**Single layers: mean nearest-neighbour distance and work function**

Here we collect the mean nearest-neighbour distance and work function of 17 single layers. Every value was calculated with AM05, using SIESTA.

```
crystal     mean nearest-neighbour distance (Å)  work function (eV)
NbSe2                                     2.608                 5.6
CrNiS2Br2                                 2.342                 5.4
NbS2                                      2.469                 6.1
CoTe2                                     2.542                 4.7
CrCoS2Br2                                 2.328                 5.3
C                                         1.438                 4.3
ZrSnSe4                                   2.708                 5.9
Zr2HfMoTe8                                2.823                 4.6
Ta2GeO2                                   2.063                 5.0
TiCrCl6                                   2.370                 5.0
TiCl3                                     2.406                 4.9
NbWS4                                     2.417                 6.0
CoClO                                     1.993                 5.5
Zr2HfPtTe8                                2.811                 4.6
HfMo2S6                                   2.438                 5.4
NbTe2                                     2.807                 5.0
ReTe2                                     2.703                 3.7
```

No crystal here goes above the work function of NbS2, which is 6.1 eV, or below that of ReTe2, which is 3.7 eV. The mean nearest-neighbour distance does not follow the work function in any obvious way across this set of crystals. The mean work function is 4.5 eV among the 5 crystals that contain tellurium, compared with 5.4 eV among the rest.